We take 20 films with (010) faces and compare their mean nearest-neighbour distance and surface energy, calculated with MACE-MPA-0 using MACE 0.3.16.

```
crystal         crystal structure    film  mean nearest-neighbour distance (Å)  surface energy (J/m²)
Hg(010)                       bcc  16.9 Å                               3.3790                  0.087
Al5In(010)                   C2/m   4.5 Å                               2.9087                  0.882
TiTa(010)                    Cmmm  18.6 Å                               2.7786                  1.827
TaW2Mo3(010)                 Cmm2   6.7 Å                               2.7170                  2.937
ZnCdHgTe3(010)               Imm2   4.6 Å                               2.7149                  0.122
WMo2(010)                    Fmmm   9.0 Å                               2.6851                  2.921
Sr3P4(010)                   Fdd2  12.9 Å                               2.5848                  0.601
VWSi4(010)                   Cmmm   7.8 Å                               2.5057                  1.916
FeCo(010)                  P2_1/m  12.0 Å                               2.4074                  2.437
Co2Rh(010)                   Immm   3.6 Å                               2.4024                  2.281
Co4Rh(010)                   Immm   3.5 Å                               2.3991                  2.382
NiPtSiGe(010)              P2_1/m   5.4 Å                               2.3357                  1.324
ZrTiC2(010)                  Pmmn   4.6 Å                               2.1232                  2.032
ZrTi5N6(010)                 C2/m   4.6 Å                               2.0923                  2.817
Ag3O4(010)                 P2_1/c  13.8 Å                               2.0446                  0.740
ZrTiPb2O6(010)               Amm2  12.0 Å                               2.0420                  0.640
HfSnO4(010)                  Cmmm  10.3 Å                               2.0349                  1.127
Y2Hf2O7(010)                 C2/m   4.7 Å                               2.0169                  1.354
Ta2VCN2(010)                 Amm2   9.0 Å                               1.9733                  2.654
FeCoB2(010)                Pmc2_1   3.9 Å                               1.8723                  2.773
```

Knowing the surface energy here tells you little about the mean nearest-neighbour distance.